# Calculated distance to the site's neighbours and change in volume per atom across point defects in crystals that contain iron

Below are 12 point defects in crystals that contain iron. For each one the table gives the distance to the site's neighbours and change in volume per atom, as calculated with CHGNet 0.3.0 in the chgnet package.

| crystal | crystal structure | defect | mean distance to neighbours (Å) | change in volume (%) |
|---|---|---|---|---|
| LaFe4Sb12 | Im-3 | 12.5% Co | 2.56 | -0.33 |
| Fe9Co7 | Pm-3m | 5.56% Mn | 2.46 | -0.33 |
| FeNiPt | P3m1 | 11.1% Ga | 2.64 | -0.29 |
| FePt3 | P4/mmm | Mn-doped, cell of 32 atoms | 2.73 | -0.27 |
| MnFe3Ni12 | P4/mmm | 8.33% Co | 2.50 | -0.23 |
| FeCo2B | Pnma | 12.5% Mn | 2.14 | -0.11 |
| FeSi | P2_13 | 25% Co | 2.54 | 0.04 |
| Fe2NiPd | P4/mmm | 25% Co | 2.61 | 0.20 |
| BiFeO3 | R3c | Mn-doped, cell of 30 atoms | 2.08 | 0.26 |
| FeCo | P-3m1 | 12.5% Ni, +1.5% biaxial strain in the (0001) plane | 2.49 | 0.27 |
| Fe5Si3 | P6_3/mcm | Mn-doped, cell of 32 atoms | 2.37 | 0.29 |
| SrFe4Sb12 | Im-3 | 12.5% Ru | 2.66 | 0.80 |

FeNiPt with 11.1% Ga and SrFe4Sb12 with 12.5% Ru have nearly the same distance to the site's neighbours (2.64 Å and 2.66 Å), but their change in volume per atom differs clearly: -0.29 % against 0.80 %. No clear pattern connects distance to the site's neighbours with change in volume per atom across the table.